The table below lists formation energy and band gap for 8 crystals that contain antimony, calculated with PBEsol in Quantum ESPRESSO 7.5.

```
crystal     structure  formation energy (eV/atom)  band gap (eV)
Ni3Ag2SbO8       R-3m                      -0.756           0.00
AlGa2InSb4         Pm                      -0.098           0.16
ScGeSbSe4       I-4m2                      -0.675           0.00
In2BSb3          Imm2                       0.205           0.00
Ga6Sb3AsP2       P3m1                      -0.185           0.00
RhIrSb2Se2       P2_1                      -0.532           0.75
In3SbS3           R3c                      -0.371           0.95
Sb2O5            Cmcm                      -1.229           0.49
```

In this set, formation energy does not follow band gap in any clear way.